### Change in volume per atom, distance to the site's neighbours and density of states near the Fermi level across a set of point defects in crystals that contain cobalt

The table lists change in volume per atom, distance to the site's neighbours and density of states near the Fermi level for 8 point defects in crystals that contain cobalt. All values were calculated with LDA in GPAW 26.7.0.

```
crystal	crystal structure	defect	change in volume (%)	mean distance to neighbours (Å)	DOS within 0.4 eV of the Fermi level (states/eV per atom)
TaNb3Co8	P-4m2	Ti-doped, cell of 24 atoms	-0.536	2.747	1.42
FeCo7	P4/mmm	14.3% Au	9.025	2.551	1.31
Co2C	Pnnm	25% P	5.466	2.168	0.91
Sc4Co7Ge6	Im-3m	16.7% Si	-0.797	2.332	0.59
Co2NiPtSi4	Pm	25% Al	1.697	2.474	0.42
CoNiPd2Ge4	Pm	25% Ga	-0.421	2.556	0.37
Y2Ga8Co	P4/mmm	12.5% In	3.482	2.981	0.34
CoSi2	fluorite	Bi-doped, cell of 24 atoms	4.550	2.431	0.32
```

The density of states near the Fermi level does not follow the distance to the site's neighbours in any clear way here. Compare FeCo7 with 14.3% Au with CoNiPd2Ge4 with 25% Ga. Their distance to the site's neighbours values, 2.551 Å and 2.556 Å, are nearly the same. Their density of states near the Fermi level values, 1.31 states/eV per atom and 0.37 states/eV per atom, are clearly different. The density of states near the Fermi level is highest for Ti-doped TaNb3Co8 (1.42 states/eV per atom) and lowest for Bi-doped CoSi2 (0.32 states/eV per atom).